Density, formation energy and volume per atom for a set of crystals of space group C2/m

Below are the density, formation energy and volume per atom of 12 crystals of space group C2/m. All values come from LDA calculations run in CP2K.

```
crystal    density (g/cm³)  formation energy (eV/atom)  volume per atom (Å³)
Y6ScAlN8             5.782                      -2.015                12.877
ScGaN2               5.835                      -1.353                10.151
AlBN2                2.621                      -1.128                10.423
V2SeS                6.442                      -0.938                13.720
Mg3Te2Se             4.704                      -0.913                23.953
Bi4PIO4              9.167                      -0.877                19.160
TiSn4S10             4.501                      -0.665                20.743
Sn2TeSe              6.586                      -0.302                27.987
GaIn2Te3             6.930                      -0.287                27.244
BiSbTe2Se            7.267                      -0.219                30.388
Al2Cu                4.705                      -0.085                13.825
SiGeSn               5.003                       0.073                24.278
```

Looking at the volume per atom, BiSbTe2Se comes out on top with 30.388 Å³, and ScGaN2 comes last with 10.151 Å³. As a rule of thumb for this table, the larger the volume per atom, the higher the formation energy, although the trend is not strict. One exception is Mg3Te2Se compared with Al2Cu: Mg3Te2Se has the larger volume per atom of the two (23.953 Å³ against 13.825 Å³), yet its formation energy is lower (-0.913 eV/atom against -0.085 eV/atom). For Mg3Te2Se the volume per atom is 23.953 Å³ and for SiGeSn it is 24.278 Å³, which is nearly the same. The formation energies differ clearly, though, at -0.913 eV/atom and 0.073 eV/atom. The mean volume per atom is 27.393 Å³ for the group of 4 crystals that contain tellurium, against 15.647 Å³ outside that group.